## Crystals of two elements, density and volume per atom

We calculated density and volume per atom for 14 crystals of two elements with PET-OMat-S, running UPET 0.3.1. The values follow. The mean atomic mass column follows directly from each formula.

```
crystal	structure	density (g/cm³)	mean atomic mass (u)	volume per atom (Å³)
CaC2	C2/m	2.168	21.4	16.4
Si7Ge	Cm	2.691	33.7	20.8
VAl	WC type	4.431	39.0	14.6
SiGe3	C2/m	4.462	61.5	22.9
VAs	NiAs type	6.814	62.9	15.3
In3Sn	I4/mmm	6.954	115.8	27.7
LaPd2	P6/mmm	8.522	117.2	22.8
MoC	WC type	8.624	54.0	10.4
CoNi7	Fm-3m	9.052	58.7	10.8
Co4Ag	C2	9.157	68.7	12.5
InPd3	I4/mmm	10.956	108.5	16.4
Ta3Nb5	Pmmm	11.429	125.9	18.3
Ta3Sn	Pm-3n	14.575	165.4	18.8
PdPt3	Fm-3m	18.352	172.9	15.6
```

PdPt3 has the highest density in the table, 18.352 g/cm³. The lowest belongs to CaC2, with 2.168 g/cm³. A higher density tends to go with a higher mean atomic mass, though not without exceptions. The tendency fails for MoC and VAs: density 8.624 g/cm³ against 6.814 g/cm³, mean atomic mass 54.0 u against 62.9 u. The crystal with the higher density, MoC, has the lower mean atomic mass. More room per atom explains why VAs is less dense than MoC even with heavier atoms. Its volume per atom is 15.3 Å³, against 10.4 Å³ for MoC.